### Results for point defects in crystals that contain boron: distance to the site's neighbours, change in volume per atom, density of states near the Fermi level and substitution energy

The table below lists the distance to the site's neighbours, change in volume per atom, density of states near the Fermi level and substitution energy of 13 point defects in crystals that contain boron, all calculated with HSE06 in the unnamed code.

| crystal | crystal structure | defect | mean distance to neighbours (Å) | change in volume (%) | DOS within 0.4 eV of the Fermi level (states/eV per atom) | substitution energy (eV) |
|---|---|---|---|---|---|---|
| W2B | I4/mcm | Nb-doped, cell of 24 atoms | 2.7738 | 0.6 | 0.4 | -0.6 |
| NbB2 | P6/mmm | W-doped, cell of 54 atoms | 2.4219 | -0.3 | 0.3 | 2.2 |
| VB2 | P6/mmm | Al-doped, cell of 24 atoms | 1.9274 | 5.6 | 0.3 | 4.7 |
| WB2 | P6_3/mmc | Ta-doped, cell of 48 atoms | 2.3501 | 0.4 | 0.2 | -1.3 |
| ScB2 | P6/mmm | N-doped, cell of 24 atoms | 1.8133 | -2.1 | 0.2 | 1.0 |
| NbB | Cmcm | Al-doped, cell of 28 atoms | 2.0983 | 3.2 | 0.2 | 2.8 |
| Ru2B3 | P6_3/mmc | Fe-doped, cell of 40 atoms | 2.1012 | -1.0 | 0.2 | 2.1 |
| HfB2 | P6/mmm | S-doped, cell of 54 atoms | 1.9840 | 1.1 | 0.2 | 5.6 |
| ZrB2 | P6/mmm | V-doped, cell of 24 atoms | 2.4726 | -2.8 | 0.1 | 1.8 |
| MnB2 | P6/mmm | Zn-doped, cell of 24 atoms | 2.3726 | 2.7 | 0.1 | 2.3 |
| YB6 | Pm-3m | Ga-doped, cell of 28 atoms | 2.0063 | 6.6 | 0.1 | 3.6 |
| YB4 | P4/mbm | P-doped, cell of 40 atoms | 1.8887 | 2.5 | 0.1 | 3.7 |
| B13C2 | R-3m | Ga-doped, cell of 60 atoms | 2.1162 | 2.2 | 0.1 | 2.0 |

The substitution energy is highest for S-doped HfB2 (5.6 eV) and lowest for Ta-doped WB2 (-1.3 eV). A higher substitution energy and a larger change in volume per atom tend to go together in these crystals, even if not every crystal fits the pattern. Not every pair follows this pattern. Compare S-doped HfB2 and Al-doped NbB: S-doped HfB2 has the higher substitution energy, 5.6 eV to 2.8 eV, and still its change in volume per atom, 1.1 %, is smaller than the 3.2 % of Al-doped NbB.